Listed below are 13 films that contain rubidium together with their mean nearest-neighbour distance and surface energy. All values were calculated with MACE-MPA-0 using MACE.

```
crystal         crystal structure    film  mean nearest-neighbour distance (Å)  surface energy (J/m²)
RbAuI3(100)                  C2/m  17.6 Å                                2.889                   0.09
RbKIBr(110)                P4/mmm   3.5 Å                                3.530                   0.10
RbCl(001)               rock salt  13.4 Å                                3.305                   0.12
Rb2Se(110)           antifluorite  17.2 Å                                3.453                   0.20
RbO(010)                     Immm  11.9 Å                                2.156                   0.27
RbLuSe2(11-20)               R-3m   8.3 Å                                2.900                   0.48
RbLuSO(11-20)                 R3m   5.5 Å                                2.441                   0.50
RbSmS2(11-20)                R-3m   6.2 Å                                2.873                   0.65
RbYS2(11-20)                 R-3m   6.1 Å                                2.818                   0.67
RbZrFeAs2(100)              I-4m2   8.4 Å                                2.700                   0.71
RbRuMoAs2(100)              I-4m2   3.9 Å                                2.671                   0.89
RbRu2Ge2(010)                Fddd   5.3 Å                                2.623                   0.91
RbAlO2(010)                Pna2_1  11.9 Å                                2.026                   1.06
```

When the crystals are compared by mean nearest-neighbour distance, those with the larger values are mostly found to have a lower surface energy. This does not hold for every pair. RbYS2(11-20) has a larger mean nearest-neighbour distance than RbO(010) (2.818 Å against 2.156 Å), but a higher surface energy (0.67 J/m² against 0.27 J/m²). The mean nearest-neighbour distance of RbAuI3(100), 2.889 Å, is close to that of RbLuSe2(11-20), 2.900 Å. The surface energy, however, is 0.09 J/m² for RbAuI3(100) and 0.48 J/m² for RbLuSe2(11-20). Among the listed crystals, the surface energy is highest for RbAlO2(010), at 1.06 J/m², and lowest for RbAuI3(100), at 0.09 J/m².